Computed mean nearest-neighbour distance, formation energy and density of states near the Fermi level across a set of crystals of space group Ama2

This table reports the mean nearest-neighbour distance, formation energy and density of states near the Fermi level of 7 crystals of space group Ama2, calculated with PBE using VASP 6.6.1. The column of mean atomic masses is derived from the formulas rather than computed.

```
crystal  mean nearest-neighbour distance (Å)  mean atomic mass (u)  formation energy (eV/atom)  DOS within 0.2 eV of the Fermi level (states/eV per atom)
Cu2AgSn                               2.7001                    88                        0.05                                                        0.3
WMo                                   2.5987                   140                        0.08                                                        0.5
Ni2CuSn                               2.5707                    75                       -0.12                                                        0.6
TaW3                                  2.6355                   183                        0.04                                                        0.6
Mn2FeGe                               2.4943                    60                       -0.08                                                        0.8
Mn2FeSn                               2.5142                    71                        0.09                                                        0.9
Nb2VSn                                2.6442                    89                       -0.11                                                        1.4
```

For these entries, knowing the formation energy does not allow the density of states near the Fermi level to be judged in any clear way. With 0.09 eV/atom, Mn2FeSn shows the highest formation energy in the table, while the lowest formation energy, -0.12 eV/atom, belongs to Ni2CuSn.